The table lists 10 films with (010) faces that contain nitrogen together with their work function, mean nearest-neighbour distance and density of states near the Fermi level, as calculated with PBEsol in VASP.

| crystal | crystal structure | film | work function (eV) | mean nearest-neighbour distance (Å) | DOS within 0.2 eV of the Fermi level (states/eV per atom) |
|---|---|---|---|---|---|
| TiMo3N2(010) | Imm2 | 8.4 Å | 3.9 | 2.0456 | 0.605 |
| ZrTaN2(010) | C2/m | 4.6 Å | 3.8 | 2.0638 | 0.719 |
| HfTiN(010) | Cmmm | 11.2 Å | 3.6 | 2.1127 | 0.819 |
| HfTiN2(010) | Pmmn | 4.4 Å | 2.8 | 2.1134 | 0.429 |
| TaNb2CN2(010) | Imm2 | 6.6 Å | 3.3 | 2.1245 | 0.571 |
| Ta2WCN2(010) | Amm2 | 7.3 Å | 4.5 | 2.1277 | 0.493 |
| Zr2HfTiN2(010) | Amm2 | 11.4 Å | 3.4 | 2.1533 | 0.813 |
| HfNb2CN2(010) | Imm2 | 4.4 Å | 3.1 | 2.1568 | 0.470 |
| Zr5HfN6(010) | C2/m | 9.6 Å | 2.7 | 2.1918 | 0.325 |
| Hf2CN(010) | Pmmn | 6.8 Å | 2.9 | 2.2165 | 0.210 |

At the top end of the work function column is Ta2WCN2(010) (4.5 eV), and at the bottom end is Zr5HfN6(010) (2.7 eV). As a rough rule here, the larger the work function, the higher the density of states near the Fermi level. The trend does not hold for Ta2WCN2(010) compared with Zr2HfTiN2(010). With 4.5 eV against 3.4 eV, Ta2WCN2(010) has the larger work function, but its density of states near the Fermi level of 0.493 states/eV per atom is lower than that of Zr2HfTiN2(010), which is 0.813 states/eV per atom. The 6 crystals that contain hafnium have a mean work function of 3.1 eV, compared with 3.9 eV for the rest.